## Results for point defects in crystals that contain silicon: distance to the site's neighbours and density of states near the Fermi level

This table holds calculated values of the distance to the site's neighbours and density of states near the Fermi level for 14 point defects in crystals that contain silicon, obtained with PBE in VASP 6.6.1.

| crystal | crystal structure | defect | mean distance to neighbours (Å) | DOS within 0.4 eV of the Fermi level (states/eV per atom) |
|---|---|---|---|---|
| TaSiC2 | P6_3mc | 12.5% N | 1.976 | 0.30 |
| TiTaSi4 | F222 | 16.7% Nb | 2.704 | 0.28 |
| TiTaSi2 | R-3m | 25% Zr | 2.640 | 0.52 |
| ZnSiSb2 | P3m1 | 25% Ga | 2.711 | 0.22 |
| Ti3TaSi8 | Amm2 | 4.17% Sb | 2.714 | 0.40 |
| NiSi | Pmmn | 12.5% Zn, +0.75% biaxial strain in the (001) plane | 2.555 | 0.38 |
| ScNiSi | Pnma | 12.5% Hf | 2.985 | 0.54 |
| HfTiSi4 | Amm2 | 12.5% Al | 2.690 | 0.27 |
| TiPtSi2 | Pmn2_1 | 6.25% Ge | 2.629 | 0.43 |
| PdIrSi2 | Pmm2 | 8.33% Ga | 2.746 | 0.32 |
| CoNi3Si8 | R-3m | 4.17% As | 2.399 | 0.26 |
| SrPtSi | P2_13 | 25% Ca | 3.641 | 0.27 |
| HfNi2Si2 | I4/mmm | 10% Ga, −1.6% biaxial strain in the (001) plane | 2.346 | 0.58 |
| CoNiSi4 | R-3m | Ge-doped, cell of 24 atoms | 2.572 | 0.22 |

The table shows no clear relation between the distance to the site's neighbours and the density of states near the Fermi level. With 2.711 Å and 2.714 Å, the distance to the site's neighbours of ZnSiSb2 with 25% Ga and Ti3TaSi8 with 4.17% Sb is almost equal, while the density of states near the Fermi level is 0.22 states/eV per atom for ZnSiSb2 with 25% Ga and 0.40 states/eV per atom for Ti3TaSi8 with 4.17% Sb.